# Computed density and volume per atom of crystals of space group R-3m

Using UPET 0.3.1 and PET-OMat-S, the density and volume per atom were calculated for 16 crystals of space group R-3m. The results are tabulated below. The mean atomic mass given in the table is derived from the composition alone.

```
crystal    mean atomic mass (u)  density (g/cm³)  volume per atom (Å³)
Pd4Pt                     124.2           13.442                15.337
TaNbW2Mo4                 128.2           12.988                16.386
PdRh                      104.7           11.864                14.649
VWN2                       65.7           11.357                 9.606
Fe4Ni2Cu                   57.8            8.284                11.579
CuBiSe2                   107.6            7.920                22.563
Nb4C3                      58.2            7.601                12.722
CoNiGe4                    68.0            7.399                15.266
Ge2Pb3Se5                 116.2            7.152                26.973
GaCuTe2                    97.1            6.998                23.043
ZnNiO2                     39.0            6.625                 9.780
Fe2SbBr                    78.3            6.395                20.341
Ti6NbN7                    34.2            5.778                 9.816
LiNbN2                     32.0            4.984                10.649
VB2                        24.2            4.794                 8.379
KLaO2                      52.5            4.593                18.982
```

Crystals with a higher density tend to have a higher mean atomic mass as well, although the trend is not without exceptions. One departure concerns VWN2 and Ge2Pb3Se5. The density is 11.357 g/cm³ for VWN2 and 7.152 g/cm³ for Ge2Pb3Se5, while the mean atomic mass is 65.7 u and 116.2 u respectively, so the mean atomic mass of VWN2 is lower despite the higher density. Density is mean atomic mass over volume per atom. For Ge2Pb3Se5, the volume per atom of 26.973 Å³ exceeds the 9.606 Å³ of VWN2 by enough to make Ge2Pb3Se5 the less dense of the two, even though its atoms are heavier. Of all entries, Pd4Pt shows the highest density (13.442 g/cm³). At the other end stands KLaO2, with 4.593 g/cm³.